The table lists the net spin moment per atom, density and elastic constant C11 of 9 crystals that contain gadolinium, calculated with PBEsol in the unnamed code.

```
crystal           net moment per atom (μB)  density (g/cm³)  C11 (GPa)
Gd2O3 (P-3m1)                          2.8            8.691     246.13
ThGd (CsCl type)                       3.6           10.658      10.70
GdYN2 (P-6m2)                          1.8            6.650     175.22
Gd2C (R-3m)                            5.1            7.974     132.01
GdBi (rock salt)                       3.5            9.745     141.85
LiGd (CsCl type)                       3.9            5.421      37.95
Gd2O3 (P-4m2)                          2.8            7.575     189.19
GdCd (CsCl type)                       3.8            8.755      68.97
GdCu (CsCl type)                       3.6            8.979     108.30
```

Among these crystals, the elastic constant C11 is highest for Gd2O3 (P-3m1) (246.13 GPa) and lowest for ThGd (10.70 GPa). As a tendency, the net spin moment per atom and the elastic constant C11 move in opposite directions. Gd2C and ThGd are one exception to this tendency: Gd2C has the larger net spin moment per atom (5.1 μB against 3.6 μB), yet its elastic constant C11 is higher (132.01 GPa against 10.70 GPa).